For 9 crystals of space group Pmmn, we collect here the density and volume per atom as calculated with MACE-MPA-0 using MACE.

```
crystal   density (g/cm³)  volume per atom (Å³)
PtIr3                22.0                 14.58
PtIr                 21.6                 14.92
HfNb3Ge4              8.9                 17.36
AlNi3                 7.4                 11.36
SrCu2O3               5.3                 13.65
MgCu2O3               5.3                 10.38
CaCu2O3               4.7                 12.80
MgTi2O5               3.3                 12.63
ZrTiS4                3.0                 24.42
```

We find no consistent pattern linking the volume per atom to the density in this table. The density follows directly from two numbers: the mean atomic mass, in u, and the volume per atom, in Å³. Their ratio, multiplied by 1.6605, is the density in g/cm³. The series MgCu2O3 10.38 Å³, CaCu2O3 12.80 Å³, SrCu2O3 13.65 Å³ shows the volume per atom growing steadily as one element moves down its group. The mean volume per atom is 12.37 Å³ among the 4 crystals that contain oxygen and 16.53 Å³ among the rest.